**Point defects in crystals that contain magnesium: gap between filled and empty levels and maximum atomic spin moment**

We start from a table of 9 point defects in crystals that contain magnesium. For each one it gives the gap between filled and empty levels and maximum atomic spin moment, as calculated with r2SCAN in VASP 6.6.1.

```
crystal    crystal structure                                       defect  gap between filled and empty levels (eV)  max. spin moment of an atom (μB)
Mg2ZnHgO4               Amm2                 Zn vacancy, cell of 31 atoms                                     0.150                               0.3
Mg3Te2Se               I-4m2  Mg vacancy (next to 4 Te), cell of 29 atoms                                     0.376                               0.2
Mg2OsH6                Fm-3m                   Li-doped, cell of 72 atoms                                     0.000                               0.2
Mg2ZrO4                I-42d                                      6.25% N                                     2.071                               0.6
MgZnO2                  C2/m                   Au-doped, cell of 24 atoms                                     0.480                               0.5
Mg2ZnO3                P-3m1                                      4.17% N                                     0.537                               0.5
Mg2Zn3O5                Imm2                   Ag-doped, cell of 30 atoms                                     0.291                               0.3
MgS                   P6_3mc                   Li-doped, cell of 48 atoms                                     0.000                               0.2
CaMgFeH6               F-43m                   Al-doped, cell of 36 atoms                                     0.000                               0.3
```

Averaged over the 5 crystals that contain oxygen, the gap between filled and empty levels is 0.706 eV, against 0.094 eV for the remaining crystals. On the whole, a larger gap between filled and empty levels goes with a larger maximum atomic spin moment in this table. A case that runs against it is the Mg vacancy in Mg3Te2Se, whose gap between filled and empty levels of 0.376 eV exceeds the 0.000 eV of Al-doped CaMgFeH6, while its maximum atomic spin moment of 0.2 μB is smaller than the value for Al-doped CaMgFeH6, 0.3 μB.